Mean nearest-neighbour distance, elastic constant C13 and shear modulus of crystals of space group P3m1

Calculations with PET-OMAD-S in UPET 0.3.1 supplied the mean nearest-neighbour distance, elastic constant C13 and shear modulus shown for the 9 crystals of space group P3m1 in this table.

| crystal | mean nearest-neighbour distance (Å) | C13 (GPa) | shear modulus (GPa) |
|---|---|---|---|
| MgZnHgTe3 | 2.720 | 27.14 | 13 |
| Cd2TeS | 2.598 | 34.66 | 12 |
| AlGa2Sb2P | 2.501 | 30.99 | 29 |
| Mg2Zn2TeS3 | 2.420 | 37.03 | 20 |
| GeSn2C | 2.321 | 51.80 | 31 |
| MgBeCdS3 | 2.284 | 45.20 | 20 |
| Nb3VSiC3 | 2.209 | 175.82 | 126 |
| AlGaIn2N4 | 1.976 | 92.93 | 68 |
| AlWN2 | 1.893 | 139.68 | 93 |

The largest mean nearest-neighbour distance in the set belongs to MgZnHgTe3 (2.720 Å), and the smallest belongs to AlWN2 (1.893 Å). Sorting the table by mean nearest-neighbour distance shows the elastic constant C13 changing in the opposite direction in most cases, if not in all. Compare Cd2TeS with AlGa2Sb2P. The former has the larger mean nearest-neighbour distance, 2.598 Å against 2.501 Å, but its elastic constant C13 is higher, 34.66 GPa against 30.99 GPa.

The calculations leave open whether all of these crystals can be prepared, and some of them exist only as computed structures.